Young's modulus, Debye temperature and bulk modulus of crystals of space group R-3m

In this exercise we look at 9 crystals of space group R-3m. Their Young's modulus, Debye temperature and bulk modulus were calculated with PET-OMat-S, using UPET 0.3.1, and are listed in the table.

| crystal | Young's modulus (GPa) | elastic Debye temperature (K) | bulk modulus (GPa) |
|---|---|---|---|
| ZrHf5N8 | 210 | 400.4 | 207 |
| Zr3Ge3N8 | 173 | 481.8 | 178 |
| ZnBe6Ni | 153 | 604.7 | 130 |
| CoNi4Si10 | 121 | 431.6 | 145 |
| Zr2FeCu3 | 115 | 315.3 | 123 |
| AlPt | 100 | 234.1 | 163 |
| La2Al3Ru | 90 | 287.2 | 76 |
| Mn2TeS | 83 | 296.2 | 51 |
| BeSnSe2 | 40 | 194.8 | 62 |

At the top of the range of bulk modulus is ZrHf5N8 with 207 GPa. At the bottom is Mn2TeS with 51 GPa. On the whole, the Young's modulus is higher where the bulk modulus is higher. Compare AlPt with ZnBe6Ni. The bulk modulus of AlPt is higher (163 GPa against 130 GPa), while its Young's modulus is lower (100 GPa against 153 GPa).